The table gives calculated band gap and electron affinity for 9 films with (110) faces. The calculations were done in VASP at the HSE06 level. Before these calculations, the crystal structures had been relaxed with PBE.

```
crystal        crystal structure                    film  band gap (eV)  electron affinity (eV)
K2SiF6(110)                    –  12 Å, F at the surface           8.73                   1.287
NaBr(110)              rock salt                  10.6 Å           4.72                   2.082
BeS(110)             zinc blende                  15.5 Å           3.77                   3.369
AlN(110)             zinc blende                   7.8 Å           3.49                   2.844
In2Ge2O7(110)               C2/m                  16.0 Å           3.13                   5.457
SiC(110)             zinc blende        12.4 Å, H-capped           2.75                   2.947
ZnTe(110)            zinc blende                   6.6 Å           2.44                   3.343
GaCuSe2(110)               I-42d                   8.0 Å           2.00                   3.879
ZnSnSb2(110)               I-42d                   4.5 Å           1.05                   4.145
```

The band gap ranges from 1.05 eV for ZnSnSb2(110) up to 8.73 eV for K2SiF6(110). In general, the band gap goes down as the electron affinity goes up, although not in every case. BeS(110) and SiC(110) depart from this pattern. The electron affinity is larger for BeS(110) (3.369 eV) than for SiC(110) (2.947 eV), yet the band gap of BeS(110), at 3.77 eV, is larger than the 2.75 eV found for SiC(110).